## Calculated substitution energy and density of states near the Fermi level for point defects in crystals that contain germanium

The table lists the substitution energy and density of states near the Fermi level of 14 point defects in crystals that contain germanium, as calculated with PBE in SIESTA.

| crystal | crystal structure | defect | substitution energy (eV) | DOS within 0.4 eV of the Fermi level (states/eV per atom) |
|---|---|---|---|---|
| CuPdSi2Ge2 | R3m | In-doped, cell of 24 atoms | -0.3 | 0.3 |
| Ge5Sn | P3m1 | Ga-doped, cell of 24 atoms | -0.2 | 0.1 |
| Si2GeC | P3m1 | As-doped, cell of 36 atoms | 0.1 | 0.2 |
| Si3Ge | R-3 | As-doped, cell of 32 atoms | 0.1 | 0.2 |
| GePb | zinc blende | P-doped, cell of 32 atoms | 0.1 | 0.2 |
| Ge2Sn3C | P3m1 | Sb-doped, cell of 24 atoms | 0.2 | 0.2 |
| SiGe4C | P3m1 | Al-doped, cell of 24 atoms | 0.3 | 0.1 |
| TiNbSiGe | Cm | Ta-doped, cell of 32 atoms | 0.7 | 0.5 |
| Ti3NbSi2Ge2 | Pm | Cu-doped, cell of 32 atoms | 0.8 | 0.6 |
| Si5GeC4 | Imm2 | P-doped, cell of 30 atoms | 1.0 | 0.1 |
| BeGeAs2 | R3m | Bi-doped, cell of 28 atoms | 1.3 | 0.1 |
| Si4Ge3C | P-43m | Bi-doped, cell of 32 atoms | 1.4 | 0.1 |
| LiGeB4 | Pmmm | In-doped, cell of 24 atoms | 1.4 | 0.2 |
| Ta2SiGe | Imm2 | Bi-doped, cell of 32 atoms | 2.9 | 0.4 |

The highest substitution energy in the table is found for Bi-doped Ta2SiGe (2.9 eV), the lowest for In-doped CuPdSi2Ge2 (-0.3 eV). No systematic connection between the substitution energy and the density of states near the Fermi level can be made out from the values listed. The defects are neutral, and their energies refer to atoms exchanged with the pure elements.